Crystals that contain titanium: net spin moment per atom and formation energy

Below are the net spin moment per atom and formation energy of 12 crystals that contain titanium. They were calculated, not measured. The method was PBEsol, and the program was VASP. Mean atomic masses come from the formulas alone. No calculation was needed for them. Not every crystal listed has necessarily been made. Some exist only on paper. Calculations of this kind cannot decide the question.

\begin{tabular}{lrrrr}
\hline
crystal & structure & net moment per atom (μB) & formation energy (eV/atom) & mean atomic mass (u) \\
\hline
ZrTiNb2O8 & Pm & 0.1 & -2.93 & 37.74 \\
Sr2TiCrO6 & Fm-3m & 0.2 & -2.91 & 37.11 \\
HfTiV2O8 & Cmm2 & 0.2 & -2.88 & 38.02 \\
MgTi4MnO8 & F-43m & 0.2 & -2.76 & 28.48 \\
HfTiMo2O8 & P2/m & 0.3 & -2.57 & 45.52 \\
ZrHf2TiVN5 & Imm2 & 0.1 & -1.77 & 61.70 \\
ZrTiMo2N4 & P3m1 & 0.0 & -1.10 & 48.38 \\
TiCrCN & P4/mmm & 0.3 & -0.85 & 31.47 \\
Ti2Al5Cu2Rh5 & P4mm & 0.0 & -0.78 & 62.31 \\
TiTaCo2 & P4/mmm & 0.0 & -0.25 & 86.67 \\
TiCrSb2 & P-3m1 & 0.5 & -0.19 & 85.85 \\
Ti6NbCu4Mo & Pmmm & 0.1 & -0.06 & 60.85 \\
\hline
\end{tabular}

In most pairs of crystals, the one with the higher formation energy also has the higher mean atomic mass. An exception appears with MgTi4MnO8 and ZrTiNb2O8. With -2.76 eV/atom, MgTi4MnO8 has the higher formation energy, while ZrTiNb2O8 has -2.93 eV/atom. The mean atomic mass of MgTi4MnO8, 28.48 u, is lower than the 37.74 u of ZrTiNb2O8. A further counterexample is TiCrCN compared with HfTiV2O8. The formation energy of TiCrCN is -0.85 eV/atom. The formation energy of HfTiV2O8 is -2.88 eV/atom. Even so, the mean atomic mass of TiCrCN is lower: 31.47 u for TiCrCN against 38.02 u for HfTiV2O8. Split the table into the 5 crystals that contain oxygen and the others. The mean formation energy is -2.81 eV/atom in the first group. It is -0.71 eV/atom in the second. The formation energy ranges from -2.93 eV/atom for ZrTiNb2O8 to -0.06 eV/atom for Ti6NbCu4Mo.